Calculations with PBEsol in the unnamed plane-wave code provided the maximum atomic spin moments for the 8 crystals of space group Cmcm in the following table. From the formula alone follows the mean atomic mass, so this column is not a calculated result.

\begin{tabular}{lrr}
\hline
crystal & mean atomic mass (u) & max. spin moment of an atom (μB) \\
\hline
LiCu2F5 & 28.63 & 0.72 \\
CuSeO4 & 34.42 & 0.64 \\
NiMoO4 & 36.44 & 1.52 \\
SrCuO2 & 45.79 & 0.09 \\
CeGdCuO4 & 60.70 & 6.79 \\
SrFeTeO & 71.77 & 2.42 \\
MnTe & 91.27 & 3.66 \\
ErAu & 182.12 & 2.49 \\
\hline
\end{tabular}

There is a tendency for the mean atomic mass to be higher where the maximum atomic spin moment is larger. One case against the tendency: LiCu2F5, with a larger maximum atomic spin moment than SrCuO2 (0.72 μB against 0.09 μB), has a mean atomic mass of 28.63 u, which is lower than the 45.79 u of SrCuO2. Among these crystals, the largest maximum atomic spin moment belongs to CeGdCuO4, at 6.79 μB, and the smallest to SrCuO2, at 0.09 μB.